### Computed mean nearest-neighbour distance and surface energy across films that contain gallium

The following table gives mean nearest-neighbour distance and surface energy for each of 14 films that contain gallium, as calculated at the SevenNet-0 level in SevenNet.

```
crystal           crystal structure    film  mean nearest-neighbour distance (Å)  surface energy (J/m²)
Sc2GaN3(10-10)                P-3m1  10.8 Å                                2.082                  2.295
GaCuO2(10-10)                  R-3m   4.3 Å                                1.861                  1.489
GaNi2Sb(100)                 Pmn2_1   5.4 Å                                2.424                  0.987
GaP(110)                zinc blende  17.5 Å                                2.363                  0.686
GaIn2P3(100)                   Imm2   8.1 Å                                2.428                  0.548
AlGaIn3P5(11-20)                R3m   4.0 Å                                2.408                  0.490
Ga2InAs3(010)                  Imm2   6.2 Å                                2.495                  0.484
GaIn2SbAs2(010)                Imm2  13.1 Å                                2.587                  0.457
Al2GaAs3(001)                  Immm  16.8 Å                                2.577                  0.404
GaCuSeS(010)                     Cc  15.4 Å                                2.315                  0.356
Ga3In2Sb5(11-20)                R3m   6.7 Å                                2.715                  0.325
Ga5Sb4As(100)                  Imm2   4.3 Å                                2.564                  0.301
GaInSbP(11-20)                 P3m1   8.5 Å                                2.528                  0.242
ZnGaAgSe3(010)                   Cm   6.0 Å                                2.445                  0.239
```

The highest surface energy in the table belongs to Sc2GaN3(10-10), at 2.295 J/m², and the lowest to ZnGaAgSe3(010), at 0.239 J/m². The mean nearest-neighbour distance and the surface energy tend to move in opposite directions: a larger mean nearest-neighbour distance usually comes with a lower surface energy. Against this trend, GaIn2SbAs2(010) has a larger mean nearest-neighbour distance than ZnGaAgSe3(010) (2.587 Å versus 2.445 Å), and still the surface energy of GaIn2SbAs2(010) is higher: 0.457 J/m² against 0.239 J/m².